**Crystals that contain molybdenum: density and mean nearest-neighbour distance**

With MS2 in VASP 6.6.1, the density and mean nearest-neighbour distance were calculated for 13 crystals that contain molybdenum. The table collects the results. Mean atomic masses are derived from the formulas and do not come from the calculations.

```
crystal,density (g/cm³),mean nearest-neighbour distance (Å),mean atomic mass (u)
WMo (P4/nmm),15.0,2.72,140
TaW2MoN4 (Amm2),14.2,2.18,88
Ta3Mo5 (Pmmm),13.1,2.74,128
TaW2MoP4 (Amm2),10.9,2.46,96
CoCuMo6 (Pm-3),10.1,2.49,87
FeMo2 (CdI2 type),9.6,2.59,83
CrMo2N3 (R32),8.4,2.09,48
CrAlMo4N6 (R3),8.0,2.07,46
AlMo2N3 (R32),7.6,2.08,43
Ti2TaMoSi4 (Pmm2),6.8,2.61,61
MgMoN2 (P6_3/mmc),6.4,2.13,37
Ba2MnMoO6 (Fm-3m),6.4,2.14,52
Li2MoGeO6 (R-3),4.9,1.91,28
```

The largest mean nearest-neighbour distance in the table belongs to Ta3Mo5, at 2.74 Å, and the smallest to Li2MoGeO6, at 1.91 Å. On the whole, mean atomic mass follows mean nearest-neighbour distance: where the mean nearest-neighbour distance is larger, the mean atomic mass tends to be higher. For Ti2TaMoSi4 and TaW2MoN4 the tendency is reversed: mean nearest-neighbour distance 2.61 Å against 2.18 Å, mean atomic mass 61 u against 88 u, so Ti2TaMoSi4 has the larger mean nearest-neighbour distance but the lower mean atomic mass.